### Crystals of space group C2/m: net spin moment per atom and density of states near the Fermi level

We calculated the net spin moment per atom and density of states near the Fermi level of 12 crystals of space group C2/m with rVV10. The calculations were run in the unnamed code. The results are in the table.

| crystal | net moment per atom (μB) | DOS within 0.2 eV of the Fermi level (states/eV per atom) |
|---|---|---|
| MoSn2Se6 | 0.092 | 0.498 |
| VPt2S6 | 0.111 | 0.467 |
| VSnS4 | 0.123 | 0.466 |
| Zr2MoSe6 | 0.159 | 0.477 |
| HfVS4 | 0.167 | 0.493 |
| VPtSe2S2 | 0.192 | 0.426 |
| CoPS3 | 0.200 | 0.321 |
| Pt2MoS6 | 0.203 | 0.272 |
| CrPS3 | 0.560 | 0.388 |
| VCr2Te4Se2 | 0.654 | 0.522 |
| CdFeBr4 | 0.667 | 0.562 |
| MnPSe3 | 0.963 | 0.312 |

The highest density of states near the Fermi level belongs to CdFeBr4, with 0.562 states/eV per atom. The lowest density of states near the Fermi level belongs to Pt2MoS6, with 0.272 states/eV per atom. For these crystals, the net spin moment per atom does not follow the density of states near the Fermi level in any clear way.